Elastic constant C11, elastic constant C33 and lattice parameter a of crystals of space group P3m1

Below are calculated values of the elastic constant C11, elastic constant C33 and lattice parameter a for 7 crystals of space group P3m1. The method throughout was PBEsol+D3, run in SIESTA.

```
crystal   C11 (GPa)  C33 (GPa)  a (Å)
CdZnS2          106        135   3.93
AlInSbP         103        130   4.24
AlGa2Sb3        102        109   4.33
Al4Se3S         100         45   3.68
CdHgSeS          97         90   4.21
Cd4TeS3          85        101   4.17
Ga2TeSe          82         34   3.94
```

There is a general tendency in the table for a higher elastic constant C11 to go with a higher elastic constant C33, although it does not hold for every pair. Compare Al4Se3S and Cd4TeS3. Although Al4Se3S has the higher elastic constant C11 (100 GPa, with 85 GPa for Cd4TeS3), its elastic constant C33 is lower, at 45 GPa against 101 GPa. Of the crystals listed, CdZnS2 has the highest elastic constant C33, at 135 GPa, whilst Ga2TeSe has the lowest, at 34 GPa. Mean elastic constant C33: 56 GPa for the 3 crystals that contain selenium, 119 GPa for all the others.